What you see in the table are the band gap and ionisation energy of 13 films that contain gallium, calculated with PBE+D3(BJ) using GPAW 26.7.0. We took the structures as relaxed with PBEsol and did not relax them again.

```
crystal	crystal structure	film	band gap (eV)	ionisation energy (eV)
GaAlAs2(11-20)	R3m	14.0 Å	0.781	5.108
AlGaO3(11-20)	R3c	7.3 Å	2.310	7.029
GaInBiSb(11-20)	R3m	9.1 Å	0.454	4.332
GaAlN2(11-20)	P3m1	4.7 Å	1.669	5.455
Li3AlGa2O6(010)	C2/m	13.0 Å	2.764	5.683
GaTlAsP(11-20)	R3m	4.1 Å	1.231	5.172
AlGaInP3(010)	Imm2	5.9 Å	0.398	5.322
LiGaS2(10-10)	P-3m1	12.2 Å	1.524	6.233
GaInO3(100)	C2/m	12.7 Å	1.781	6.761
GaCuSe2(110)	I-42d	7.9 Å	1.163	5.109
GaSb(10-10)	wurtzite	11.2 Å	0.441	4.453
Ga2PN(11-20)	P3m1	5.3 Å	1.081	5.368
GaIn2P3(100)	I-4m2	6.1 Å	0.417	5.162
```

In general, a larger band gap comes with a higher ionisation energy in this table, with some exceptions. Not every pair fits. For GaAlAs2(11-20) the band gap is 0.781 eV and for AlGaInP3(010) it is 0.398 eV, so GaAlAs2(11-20) is ahead there. Its ionisation energy, however, is lower: 5.108 eV for GaAlAs2(11-20), 5.322 eV for AlGaInP3(010). There is a further exception when you compare GaInBiSb(11-20) with GaIn2P3(100). The band gap of GaInBiSb(11-20) is larger (0.454 eV versus 0.417 eV). Its ionisation energy is nevertheless lower, 4.332 eV against 5.162 eV for GaIn2P3(100).